Results for sulfur vacancies in crystals that contain sulfur: maximum shift of a host atom, gap between filled and empty levels and defect formation energy

The table below gives the maximum shift of a host atom, gap between filled and empty levels and defect formation energy of 6 sulfur vacancies in crystals that contain sulfur, as calculated with r2SCAN in VASP 6.6.1.

```
crystal  crystal structure                                     defect  max. shift of a host atom (Å)  gap between filled and empty levels (eV)  defect formation energy (eV)
MgSO4                 Cmcm                S vacancy, cell of 35 atoms                            1.1                                       4.6                         9.896
Na3TaS4              P-43m                S vacancy, cell of 31 atoms                            0.3                                       1.7                         4.065
LiGaS2              Pna2_1  S vacancy (site 2 of 2), cell of 31 atoms                            1.0                                       2.8                         3.073
Pb6SeS5               P2/m  S vacancy (site 3 of 3), cell of 23 atoms                            0.1                                       0.2                         2.529
Sr2SnS4               Ama2  S vacancy (3-fold site), cell of 27 atoms                            0.4                                       2.5                         1.744
SrS2                I4/mcm                S vacancy, cell of 23 atoms                            0.3                                       1.9                         1.276
```

The gap between filled and empty levels is largest for the S vacancy in MgSO4 (4.6 eV) and smallest for the S vacancy in Pb6SeS5 (0.2 eV). The maximum shift of a host atom and the gap between filled and empty levels broadly rise together: the crystals with a larger maximum shift of a host atom mostly have a larger gap between filled and empty levels. The energies listed are for neutral defects, where atoms are exchanged with the pure elements.